# Point defects in crystals that contain vanadium: change in volume per atom and density of states near the Fermi level

The following table contains calculated values of the change in volume per atom and density of states near the Fermi level for 13 point defects in crystals that contain vanadium. The calculations were carried out in VASP 6.6.1 with r2SCAN.

| crystal | crystal structure | defect | change in volume (%) | DOS within 0.4 eV of the Fermi level (states/eV per atom) |
|---|---|---|---|---|
| Hf2Ta2VC5 | R3m | 20% N | -1.007 | 0.289 |
| ZrV2 | cubic Laves | Ta-doped, cell of 24 atoms | -0.997 | 1.796 |
| TaV2 | cubic Laves | Mn-doped, cell of 24 atoms | -0.792 | 1.173 |
| ZrTiVN3 | P3m1 | 16.7% C | 1.079 | 0.469 |
| V2CN | P4/mmm | W-doped, cell of 32 atoms | 1.367 | 0.662 |
| NbVO4 | P-42_1m | 12.5% H | 1.773 | 0.242 |
| V3Pd | Pm-3n | 16.7% Mo | 2.319 | 1.212 |
| Mg2VO4 | spinel | Sc-doped, cell of 28 atoms | 2.430 | 0.242 |
| VO2 | P4_2/mnm | Mo-doped, cell of 24 atoms | 2.812 | 0.382 |
| V2W2MoC3N2 | Cm | 16.7% S | 4.263 | 0.228 |
| ZrV2CN2 | P3m1 | 12.5% S | 5.563 | 0.446 |
| TiVSi2 | Cmmm | Y-doped, cell of 32 atoms | 6.780 | 0.653 |
| VN | NiAs type | 25% S | 12.198 | 0.633 |

In this set, the change in volume per atom is largest for VN with 25% S and smallest for Hf2Ta2VC5 with 20% N, with values of 12.198 % and -1.007 %. The values of the density of states near the Fermi level and of the change in volume per atom show no evident relation to each other in this table. Although the density of states near the Fermi level of W-doped V2CN (0.662 states/eV per atom) is close to that of Y-doped TiVSi2 (0.653 states/eV per atom), their change in volume per atom differs clearly: 1.367 % against 6.780 %. Taken together, the 5 crystals that contain nitrogen give a mean change in volume per atom of 4.894 %, the remaining ones a mean of 1.665 %.